For 7 crystals that contain chlorine, the densities of states near the Fermi level given below were obtained from PW91 calculations performed with FLEUR MaX-R8.1. All structures used here were relaxed beforehand with PBEsol. Unlike the other columns, the mean atomic mass is determined by the formula alone and is not a result of the calculations.

<table>
<tr><th>crystal</th><th>structure</th><th>mean atomic mass (u)</th><th>DOS within 0.2 eV of the Fermi level (states/eV per atom)</th></tr>
<tr><td>K2WCl6</td><td>Fm-3m</td><td>52.7</td><td>1.1</td></tr>
<tr><td>Rb2WCl6</td><td>Fm-3m</td><td>63.1</td><td>1.2</td></tr>
<tr><td>Cs2WCl6</td><td>Fm-3m</td><td>73.6</td><td>1.3</td></tr>
<tr><td>Cs2IrCl6</td><td>Fm-3m</td><td>74.5</td><td>0.7</td></tr>
<tr><td>Cs2HgBiCl6</td><td>P4/mmm</td><td>88.8</td><td>0.2</td></tr>
<tr><td>SnPbNCl</td><td>R3m</td><td>93.8</td><td>0.2</td></tr>
<tr><td>Cd2BiCl</td><td>R3m</td><td>117.3</td><td>0.2</td></tr>
</table>

Down the group, the density of states near the Fermi level increases at each step: K2WCl6 1.1 states/eV per atom, Rb2WCl6 1.2 states/eV per atom, Cs2WCl6 1.3 states/eV per atom. The mean atomic mass tends to be lower where the density of states near the Fermi level is higher, although the trend is not strict.

An exception is Cs2WCl6: its density of states near the Fermi level (1.3 states/eV per atom) is higher than that of K2WCl6 (1.1 states/eV per atom), yet its mean atomic mass (73.6 u) is higher than that of K2WCl6 (52.7 u). Those 3 crystals that contain tungsten show a mean density of states near the Fermi level of 1.2 states/eV per atom, whereas the others show 0.3 states/eV per atom.